### Results for crystals of two elements: density of states near the Fermi level and Fermi velocity

For 11 crystals of two elements, the density of states near the Fermi level and Fermi velocity come from calculations with r2SCAN+D3(BJ) in GPAW 26.7.0. The table collects them. The crystal structures were relaxed beforehand with another method, PBEsol. The calculations do not give the mean atomic mass. It is derived from the formula of each crystal.

| crystal | DOS within 0.2 eV of the Fermi level (states/eV per atom) | mean atomic mass (u) | mean Fermi velocity (×10⁵ m/s) |
|---|---|---|---|
| LaC2 (I4/mmm) | 0.3 | 54 | 7.791 |
| AlCu (R-3m) | 0.3 | 45 | 9.715 |
| SnP (I4mm) | 0.2 | 75 | 14.325 |
| BiAs (zinc blende) | 0.4 | 142 | 6.041 |
| GaIn2 (I4/mmm) | 0.4 | 100 | 12.125 |
| LaGa2 (P6/mmm) | 0.5 | 93 | 5.198 |
| In2Cu (antifluorite) | 0.3 | 98 | 13.192 |
| SrSi2 (R-3m) | 0.2 | 48 | 4.237 |
| SnP (P-3m1) | 0.2 | 75 | 4.930 |
| Al2Cu (Immm) | 0.3 | 39 | 11.241 |
| Li3Cd (Fm-3m) | 0.4 | 33 | 8.499 |

No clear link between the Fermi velocity and the mean atomic mass appears in these results. Of the crystals in the table, 3 contain copper. They average 11.383 ×10⁵ m/s in Fermi velocity. The remaining crystals average 7.893 ×10⁵ m/s.